### Results for crystals that contain scandium: density of states near the Fermi level and Fermi velocity

Listed here are density of states near the Fermi level and Fermi velocity for 9 crystals that contain scandium. They were obtained from calculations with GPAW 26.7.0 at the r2SCAN level. Structures were taken from a prior relaxation with PBEsol. The column of mean atomic mass is included for reference and is determined by composition alone.

```
crystal  structure  mean atomic mass (u)  DOS within 0.2 eV of the Fermi level (states/eV per atom)  mean Fermi velocity (×10⁵ m/s)
ScB2        P6/mmm                    22                                                        0.3                             6.4
ScZn2Ni    Heusler                    59                                                        0.4                             5.4
ScGe          Cmcm                    59                                                        0.5                             4.8
Sc2ZnSn     P4/mmm                    69                                                        0.5                             3.4
Sc2ZnSi     P4/mmm                    46                                                        0.6                             3.2
ScZrCu2         Pm                    66                                                        0.7                             2.4
ScTe     NiAs type                    86                                                        0.7                             3.8
ScVAl2        Pmmm                    37                                                        0.7                             3.0
ScTe      wurtzite                    86                                                        1.6                             1.7
```

The Fermi velocity ranges from 1.7 ×10⁵ m/s for ScTe (wurtzite) to 6.4 ×10⁵ m/s for ScB2. The Fermi velocity and the density of states near the Fermi level broadly move in opposite directions: a higher Fermi velocity usually comes with a lower density of states near the Fermi level. ScTe (NiAs type) and Sc2ZnSi do not follow this tendency. ScTe (NiAs type) has the higher Fermi velocity (3.8 ×10⁵ m/s against 3.2 ×10⁵ m/s), but its density of states near the Fermi level (0.7 states/eV per atom) is higher than that of Sc2ZnSi (0.6 states/eV per atom).